**Films that contain tantalum: density of states near the Fermi level and work function**

This entry recorded the density of states near the Fermi level and work function of 14 films that contain tantalum. All values were calculated at the PW91 level with VASP 6.6.1. Structural relaxation had been carried out earlier with a different method, PBE.

| crystal | crystal structure | film | DOS within 0.2 eV of the Fermi level (states/eV per atom) | work function (eV) |
|---|---|---|---|---|
| HfTaO4(11-20) | R-3m | 7.1 Å | 0.407 | 2.9 |
| ZrTaC2(110) | P4/mmm | 4.6 Å | 0.313 | 3.1 |
| Sc2Ta2GaAs(110) | F222 | 11.4 Å | 0.616 | 3.7 |
| Hf3TaCdPt(100) | – | 12 Å, Ta at the surface | 1.221 | 4.0 |
| Ta2Si(101) | I4/mcm | 9.8 Å | 0.853 | 4.0 |
| TaS(11-20) | WC type | 9.8 Å | 0.652 | 4.1 |
| TaNbC2(11-20) | P-6m2 | 9.3 Å | 0.659 | 4.2 |
| TaSi2(0001) | P6_222 | 19.8 Å | 0.562 | 4.3 |
| TaAl2Ni(100) | I-4m2 | 5.7 Å | 0.731 | 4.3 |
| TaNbAsP(010) | Imm2 | 5.2 Å | 0.984 | 4.5 |
| TaWMo(010) | – | 14 Å, Mo at the surface | 0.652 | 4.6 |
| Ta2ReW2Mo(010) | – | 14 Å, Re at the surface | 0.594 | 4.7 |
| Ta2Pt6Si3Ge(100) | – | 8 Å, Ta at the surface | 0.457 | 4.7 |
| TaWO4(010) | Cmmm | 14.2 Å | 0.511 | 5.1 |

The density of states near the Fermi level ranged from 0.313 states/eV per atom for ZrTaC2(110) to 1.221 states/eV per atom for Hf3TaCdPt(100). In these data, the work function did not follow the density of states near the Fermi level in any recognisable way.